**Comparing point defects in crystals that contain oxygen by gap between filled and empty levels and maximum atomic spin moment**

Here the calculated gap between filled and empty levels and maximum atomic spin moment are shown for 11 point defects in crystals that contain oxygen. The values come from HSEsol calculations carried out in the unnamed plane-wave code. Before these calculations, the structures had been relaxed with a different method, PBE.

```
crystal      crystal structure                                                              defect  gap between filled and empty levels (eV)  max. spin moment of an atom (μB)
MnAl2O4                 spinel                                          Ga-doped, cell of 28 atoms                                       4.1                               4.0
TiO2                      Pnnm  N-doped, −1.5% biaxial strain in the (100) plane, cell of 48 atoms                                       2.3                               0.6
Ba4Ti2PtO10               Cmce                                          Nb-doped, cell of 34 atoms                                       1.9                               0.4
LaInCu2O4                 C2/m                      6.25% N, +2% biaxial strain in the (001) plane                                       1.4                               0.4
ScInO3                     R32                                        In vacancy, cell of 39 atoms                                       1.3                               0.7
ZrTiPb2O6                 Pmm2                                          In-doped, cell of 30 atoms                                       1.2                               0.2
LuScTa2O8                   C2                          Ta vacancy (site 2 of 2), cell of 23 atoms                                       0.3                               1.1
MgHfSi2O7                   C2                                          Ga-doped, cell of 33 atoms                                       0.1                               0.3
Ce2SiSnO8                I-4m2                                   Cu interstitial, cell of 37 atoms                                       0.0                               0.5
ScAgO2                P6_3/mmc                                        Sc vacancy, cell of 31 atoms                                       0.0                               0.4
NaLiTaNbO6                  R3                                          Ni-doped, cell of 40 atoms                                       0.0                               1.6
```

In this table, the maximum atomic spin moment and the gap between filled and empty levels show no clear relation to each other.